Below are density of states near the Fermi level, density and volume per atom for 9 crystals that contain nickel. The values were computed with AM05, using Quantum ESPRESSO. The mean atomic mass is not a calculated result. It follows from the formula.

| crystal | structure | mean atomic mass (u) | DOS within 0.2 eV of the Fermi level (states/eV per atom) | density (g/cm³) | volume per atom (Å³) |
|---|---|---|---|---|---|
| NiPdAs | P-62m | 80 | 0.646 | 9.830 | 13.516 |
| NiCuAgSn | F-43m | 87 | 0.455 | 9.792 | 14.789 |
| NiSi2 | fluorite | 38 | 0.296 | 4.901 | 12.973 |
| NiO | zinc blende | 37 | 0.899 | 5.790 | 10.710 |
| NiCuAuSn | F-43m | 109 | 0.460 | 12.129 | 14.989 |
| Ni3Pt | Cu3Au type | 93 | 1.736 | 13.353 | 11.539 |
| NiPd | WC type | 83 | 1.923 | 10.756 | 12.745 |
| Ni3N | P6_322 | 48 | 0.587 | 8.363 | 9.436 |
| MnNi3 | Cu3Au type | 58 | 1.262 | 9.030 | 10.621 |

The table shows a tendency toward a higher density in crystals with a higher mean atomic mass. One exception: NiCuAgSn, with mean atomic mass 87 u, has a density of 9.792 g/cm³, while NiPdAs, with mean atomic mass 80 u, has 9.830 g/cm³. So NiCuAgSn has the higher mean atomic mass but its density is lower. Density in g/cm³ is 1.6605 times the mean atomic mass in u divided by the volume per atom in Å³. Density: maximum 13.353 g/cm³ (Ni3Pt), minimum 4.901 g/cm³ (NiSi2).